Crystals that contain thallium: Poisson's ratio and Young's modulus

For 12 crystals that contain thallium, the table gives the Poisson's ratio and Young's modulus as calculated with PBEsol in VASP. Whether each of these crystals can actually be made lies outside what these calculations show, and some exist only on paper.

| crystal | Poisson's ratio | Young's modulus (GPa) |
|---|---|---|
| InTlAg2S4 (I-4) | 0.38 | 42 |
| TlPd3 (I4/mmm) | 0.37 | 128 |
| MgTlBi (P4/nmm) | 0.35 | 28 |
| TlCuS2 (P-4m2) | 0.35 | 60 |
| CsTlICl (P4mm) | 0.35 | 11 |
| RbTlBr4 (P2_1/c) | 0.34 | 13 |
| Li2TlPb (Heusler) | 0.32 | 36 |
| Tl2BiSbSe4 (C2/m) | 0.27 | 60 |
| YTlSe2 (R-3m) | 0.26 | 66 |
| Y2Tl2Te3S (Cm) | 0.25 | 55 |
| CsTiTlH6 (P3m1) | 0.24 | 27 |
| Ca2LiTl (Heusler) | 0.21 | 51 |

The Poisson's ratio ranges from 0.21 for Ca2LiTl to 0.38 for InTlAg2S4. No consistent trend links the Young's modulus to the Poisson's ratio among the crystals listed.